# Point defects in crystals that contain gallium: defect formation energy and maximum gap near the Fermi level

Below are 11 point defects in crystals that contain gallium with their defect formation energy and maximum gap near the Fermi level. We computed them with r2SCAN, using VASP.

| crystal | crystal structure | defect | defect formation energy (eV) | max. gap near the Fermi level (eV) |
|---|---|---|---|---|
| Mg2Al3GaO8 | R-3m | Al-on-Mg antisite, cell of 28 atoms | 2.7 | 4.67 |
| Al2GaN3 | Cmc2_1 | Ga-on-Al antisite (site 2 of 2), cell of 48 atoms | 2.1 | 3.86 |
| Al2Ga2SnO8 | C2/m | Al vacancy, cell of 38 atoms | 13.2 | 2.57 |
| AlGa2InO6 | Cm | In-on-Ga antisite (site 2 of 2), cell of 30 atoms | 0.9 | 2.57 |
| GaAlN2 | P-4m2 | N vacancy (next to 2 Al and 2 Ga), cell of 31 atoms | 5.2 | 2.33 |
| Sc3Ga2InN6 | Cm | Ga vacancy (site 2 of 2), cell of 23 atoms | 6.3 | 1.93 |
| Al3Ga2InN6 | Cm | N vacancy (site 1 of 6), cell of 23 atoms | 4.4 | 1.88 |
| Al4Ga3AsP6 | R3m | Cu interstitial, cell of 57 atoms | 2.1 | 1.02 |
| Ga4P3N | P-4m2 | P-on-N antisite, cell of 32 atoms | −0.7 | 0.97 |
| AlGaIn4As6 | Cm | As vacancy (site 3 of 4), cell of 35 atoms | 2.8 | 0.51 |
| Ga4PN3 | P-43m | P vacancy, cell of 63 atoms | 1.9 | 0.37 |

In defect formation energy, the P-on-N antisite in Ga4P3N sits at the bottom with −0.7 eV. The Al vacancy in Al2Ga2SnO8 sits at the top with 13.2 eV. The maximum gap near the Fermi level and the defect formation energy show no clear relation in this table.

The defects are neutral. Their energies are for atoms exchanged with the pure elements.